## A comparison of crystals that contain sodium by mean nearest-neighbour distance and Fermi velocity

My calculations with PBEsol in Quantum ESPRESSO 7.5 gave the mean nearest-neighbour distance and Fermi velocity of the 7 crystals that contain sodium shown in the table. I added the mean atomic mass for comparison. It is taken from the formula and is not an output of the calculations.

| crystal | mean atomic mass (u) | mean nearest-neighbour distance (Å) | mean Fermi velocity (×10⁵ m/s) |
|---|---|---|---|
| NaLi2Pb (Heusler) | 61 | 3.009 | 6.498 |
| NaCuO2 (P4/mmm) | 30 | 2.000 | 2.582 |
| NaPbO2 (P4/mmm) | 66 | 2.267 | 7.633 |
| NaVS2 (R-3m) | 35 | 2.520 | 0.829 |
| NaPb (R-3m) | 115 | 3.353 | 7.797 |
| Na2HgSn (F-43m) | 91 | 3.117 | 8.092 |
| NaTiNCl (R3m) | 30 | 2.308 | 1.525 |

At the top of the range for mean nearest-neighbour distance is NaPb with 3.353 Å, and at the bottom is NaCuO2 with 2.000 Å. When I compared the mean atomic mass with the mean nearest-neighbour distance, a higher mean atomic mass was most of the time linked to a larger mean nearest-neighbour distance. An example that breaks the pattern is NaPbO2 compared with NaVS2. Its mean atomic mass (66 u) is higher than that of NaVS2 (35 u), and still its mean nearest-neighbour distance (2.267 Å) is smaller than the 2.520 Å of NaVS2.